## The mean nearest-neighbour distance and net spin moment per atom of crystals that contain calcium from calculation

For 8 crystals that contain calcium, the table gives the mean nearest-neighbour distance and net spin moment per atom as calculated with revPBE in SIESTA 5.4.2. The mean atomic mass is not computed but derived from the chemical formula.

```
crystal    structure  mean atomic mass (u)  mean nearest-neighbour distance (Å)  net moment per atom (μB)
Ba2CaOsO6      Fm-3m                 60.10                                 2.20                       0.2
CaLu2CrO6        R-3                 53.80                                 2.05                       0.2
CaLa2CrO6        R-3                 46.59                                 2.08                       0.2
SrCaRu2O6       Imm2                 42.58                                 2.09                       0.4
Ca2NbRuO6       I4/m                 37.01                                 2.10                       0.1
CaMg4Mn        P-6m2                 32.04                                 3.11                       0.7
CaMnO3          Pnma                 28.60                                 2.01                       0.6
CaMgTi4O8       Amm2                 27.42                                 2.06                       0.0
```

For these crystals, mean atomic mass and mean nearest-neighbour distance are not clearly related. CaMg4Mn has the largest mean nearest-neighbour distance in the table (3.11 Å), and CaMnO3 has the smallest mean nearest-neighbour distance (2.01 Å).